We report the maximum atomic spin moment, gap between filled and empty levels and defect formation energy of 8 chlorine vacancies, calculated at the PBEsol level with Quantum ESPRESSO.

| crystal | crystal structure | defect | max. spin moment of an atom (μB) | gap between filled and empty levels (eV) | defect formation energy (eV) |
|---|---|---|---|---|---|
| CsMnCl3 | R3m | Cl vacancy (site 1 of 3), cell of 29 atoms | 4.14 | 0.00 | 3.4 |
| CrH12IN4Cl2 | C2/m | Cl vacancy, cell of 39 atoms | 2.95 | 0.87 | 2.9 |
| K2PdCl4 | P4/mmm | Cl vacancy, +0.75% biaxial strain in the (001) plane, cell of 27 atoms | 0.51 | 0.44 | 2.5 |
| Rb2PtCl6 | Fm-3m | Cl vacancy, cell of 35 atoms | 0.39 | 0.57 | 1.8 |
| Sr3AsCl3 | Pm-3m | Cl vacancy, cell of 27 atoms | 0.03 | 0.40 | 4.5 |
| CsKCl2 | Cmcm | Cl vacancy (7-fold site), cell of 31 atoms | 0.03 | 0.03 | 4.3 |
| LiCl | Immm | Cl vacancy, −2% biaxial strain in the (110) plane, cell of 31 atoms | 0.02 | 1.09 | 0.8 |
| Sr2NCl | R-3m | Cl vacancy, +1% biaxial strain in the (0001) plane, cell of 27 atoms | 0.01 | 0.40 | 4.5 |

The tabulated values show no consistent link between defect formation energy and maximum atomic spin moment. Here the defects carry no charge, and their energies assume atoms are exchanged with the pure elements.